The table listed the band gap and mean nearest-neighbour distance of 7 crystals of space group P4/nmm that contain oxygen, calculated with optB88-vdW in CP2K. The column of mean atomic masses was obtained from the formulas, not from the calculations.

\begin{tabular}{lrrr}
\hline
crystal & band gap (eV) & mean nearest-neighbour distance (Å) & mean atomic mass (u) \\
\hline
WO3 & 0.565 & 1.829 & 58 \\
NiO & 0.000 & 1.916 & 37 \\
CuO & 0.000 & 1.970 & 40 \\
CdSnO2 & 1.049 & 2.261 & 66 \\
MoSO & 0.000 & 2.276 & 48 \\
SnO & 0.686 & 2.277 & 67 \\
BiBrO & 2.132 & 2.664 & 102 \\
\hline
\end{tabular}

The table showed a tendency for crystals of larger band gap to have a higher mean atomic mass. Compared with SnO, CdSnO2 had a larger band gap, 1.049 eV against 0.686 eV, but a lower mean atomic mass, 66 u against 67 u, contrary to the tendency.